Using PET-OMat-S in UPET, we calculated the Debye temperature, lattice parameter a and elastic constant C44 of 6 crystals with the rock-salt structure that contain bismuth, and the results are collected in the table below. The mean atomic mass is given by the formula of each crystal, not by the calculations.

```
crystal  elastic Debye temperature (K)   a (Å)  C44 (GPa)  mean atomic mass (u)
LaBi                             169.8  6.6624       12.8                173.94
ScBi                             202.9  6.0401       16.2                126.97
SnBi                             139.5  6.3549        6.9                163.84
YBi                              192.4  6.3402       16.1                148.94
LuBi                             167.1  6.2444       16.0                191.97
PbBi                             121.4  6.5116        5.5                208.09
```

For Debye temperature, ScBi sits at the upper end of the table with 202.9 K and PbBi at the lower end with 121.4 K. The Debye temperature and the elastic constant C44 move together for most of these crystals, a higher Debye temperature generally coming with a higher elastic constant C44. The trend is not without exceptions. The Debye temperature of LaBi is higher than that of LuBi, 169.8 K compared with 167.1 K, but the elastic constant C44 of LaBi is lower: 12.8 GPa against 16.0 GPa. Where only one element changes, going down a group of the periodic table, the Debye temperature drops each time (ScBi 202.9 K, YBi 192.4 K, LaBi 169.8 K).